**Data set of crystals of space group P3m1 with estimated Vickers hardness, density and Debye temperature**

With PET-OMAD-S in UPET, the estimated Vickers hardness, density and Debye temperature were calculated for 14 crystals of space group P3m1. The table collects the results. No calculation is needed for the mean atomic mass, which follows from the formula alone.

```json
[
  {"crystal": "Ga3In4BSb8", "estimated Vickers hardness (GPa)": 3.2, "density (g/cm³)": 5.7, "mean atomic mass (u)": 103, "elastic Debye temperature (K)": 206.5},
  {"crystal": "In3SbAs2", "estimated Vickers hardness (GPa)": 3.3, "density (g/cm³)": 5.6, "mean atomic mass (u)": 103, "elastic Debye temperature (K)": 209.7},
  {"crystal": "In4SbAs3", "estimated Vickers hardness (GPa)": 3.3, "density (g/cm³)": 5.6, "mean atomic mass (u)": 101, "elastic Debye temperature (K)": 211.1},
  {"crystal": "GaInSbAs", "estimated Vickers hardness (GPa)": 3.2, "density (g/cm³)": 5.5, "mean atomic mass (u)": 95, "elastic Debye temperature (K)": 213.4},
  {"crystal": "GeSn4C", "estimated Vickers hardness (GPa)": 2.6, "density (g/cm³)": 6.0, "mean atomic mass (u)": 93, "elastic Debye temperature (K)": 191.6},
  {"crystal": "In6Sb2AsP3", "estimated Vickers hardness (GPa)": 3.4, "density (g/cm³)": 5.3, "mean atomic mass (u)": 92, "elastic Debye temperature (K)": 224.6},
  {"crystal": "Al2InSb2As", "estimated Vickers hardness (GPa)": 3.8, "density (g/cm³)": 4.7, "mean atomic mass (u)": 81, "elastic Debye temperature (K)": 250.7},
  {"crystal": "Ga4SbAs3", "estimated Vickers hardness (GPa)": 5.0, "density (g/cm³)": 5.4, "mean atomic mass (u)": 78, "elastic Debye temperature (K)": 283.2},
  {"crystal": "Al2GaIn3As6", "estimated Vickers hardness (GPa)": 4.4, "density (g/cm³)": 5.0, "mean atomic mass (u)": 76, "elastic Debye temperature (K)": 271.5},
  {"crystal": "Ga2In4As3P3", "estimated Vickers hardness (GPa)": 4.5, "density (g/cm³)": 5.1, "mean atomic mass (u)": 76, "elastic Debye temperature (K)": 274.2},
  {"crystal": "AlGaInP3", "estimated Vickers hardness (GPa)": 5.5, "density (g/cm³)": 3.8, "mean atomic mass (u)": 51, "elastic Debye temperature (K)": 365.7},
  {"crystal": "Al2InN3", "estimated Vickers hardness (GPa)": 12.5, "density (g/cm³)": 4.8, "mean atomic mass (u)": 35, "elastic Debye temperature (K)": 600.2},
  {"crystal": "Si7C", "estimated Vickers hardness (GPa)": 8.5, "density (g/cm³)": 2.5, "mean atomic mass (u)": 26, "elastic Debye temperature (K)": 607.6},
  {"crystal": "B3AsPN", "estimated Vickers hardness (GPa)": 16.9, "density (g/cm³)": 4.1, "mean atomic mass (u)": 25, "elastic Debye temperature (K)": 793.8}
]
```

As a tendency, Debye temperature and estimated Vickers hardness rise together. Entries with a higher Debye temperature generally show a higher estimated Vickers hardness. For GaInSbAs and In3SbAs2 the tendency is reversed: Debye temperature 213.4 K against 209.7 K, estimated Vickers hardness 3.2 GPa against 3.3 GPa, so GaInSbAs has the higher Debye temperature but the lower estimated Vickers hardness. The highest Debye temperature in the table belongs to B3AsPN, at 793.8 K, and the lowest to GeSn4C, at 191.6 K.